# Calculated shear modulus, longitudinal speed of sound, Debye temperature and volume per atom of crystals of space group Pmma

Calculations with PBEsol in the unnamed plane-wave code gave the shear modulus, longitudinal speed of sound, Debye temperature and volume per atom of 6 crystals of space group Pmma, which are collected in this table.

| crystal | shear modulus (GPa) | longitudinal speed of sound (km/s) | elastic Debye temperature (K) | volume per atom (Å³) |
|---|---|---|---|---|
| RuW | 102.4 | 5.33 | 344 | 14.54 |
| AlCuPd2 | 65.3 | 5.33 | 371 | 13.44 |
| CoW | 109.3 | 5.35 | 376 | 12.69 |
| TaNbC2 | 156.9 | 6.90 | 558 | 10.96 |
| TaNbPd2 | 52.8 | 4.80 | 273 | 16.15 |
| VWB4 | 191.3 | 7.83 | 740 | 8.21 |

The calculated volume per atom was largest for TaNbPd2 (16.15 Å³) and smallest for VWB4 (8.21 Å³). Sorted by Debye temperature, the crystals stood in exactly the reverse of their order by volume per atom.